## A table of formation energy, density of states near the Fermi level, mean nearest-neighbour distance and Fermi velocity for crystals of space group R3m

Below are 9 crystals of space group R3m with their formation energy, density of states near the Fermi level, mean nearest-neighbour distance and Fermi velocity, each calculated with LDA using the unnamed code.

| crystal | formation energy (eV/atom) | DOS within 0.2 eV of the Fermi level (states/eV per atom) | mean nearest-neighbour distance (Å) | mean Fermi velocity (×10⁵ m/s) |
|---|---|---|---|---|
| SiPb2C | 0.84 | 0.324 | 2.1951 | 6.654 |
| ZrTiSiN | −1.30 | 0.521 | 2.2555 | 4.815 |
| ZrNbSiN | −1.06 | 0.380 | 2.3016 | 4.233 |
| In2GeS | −0.18 | 0.212 | 2.5705 | 3.935 |
| TaAsCl | −0.64 | 0.534 | 2.5455 | 3.638 |
| ZrWSiN | −0.67 | 0.613 | 2.2545 | 3.559 |
| ZrVSiN | −1.04 | 0.626 | 2.1955 | 3.299 |
| ZrMoSiN | −0.79 | 0.717 | 2.2556 | 3.179 |
| ZrRuSiN | −0.60 | 0.797 | 2.2124 | 2.217 |

Of all the crystals listed, SiPb2C has the highest formation energy (0.84 eV/atom) and ZrTiSiN the lowest (−1.30 eV/atom). The formation energy and the density of states near the Fermi level do not show any clear connection across these crystals. Calculations of this kind do not show whether all of these crystals can be made. Some of them exist only on paper.